Band gaps for crystals that contain antimony, as calculated

Calculations with LDA in GPAW give the band gaps for the 7 crystals that contain antimony in the table below. Before these calculations, the structures were relaxed with a different method, HSE06+D3. The mean atomic mass is fixed by the composition, so it is given here without any calculation.

| crystal | mean atomic mass (u) | band gap (eV) |
|---|---|---|
| Bi4Sb2Se3 (P-3m1) | 146.3 | 0.3 |
| SbSe2 (C2/m) | 93.2 | 0.6 |
| BiSb3S8 (Cm) | 69.2 | 0.9 |
| BiSbS4 (Cm) | 76.5 | 1.0 |
| Bi3SbS8 (Cm) | 83.8 | 1.0 |
| SbS2 (C2/m) | 62.0 | 1.0 |
| Sb2S3 (Pnma) | 67.9 | 1.2 |

The band gap ranges from 0.3 eV for Bi4Sb2Se3 up to 1.2 eV for Sb2S3. Crystals with a higher mean atomic mass mostly have a smaller band gap. Bi3SbS8 and BiSb3S8 go against this. Although Bi3SbS8 has the higher mean atomic mass of the two (83.8 u and 69.2 u), its band gap of 1.0 eV is larger than the 0.9 eV of BiSb3S8.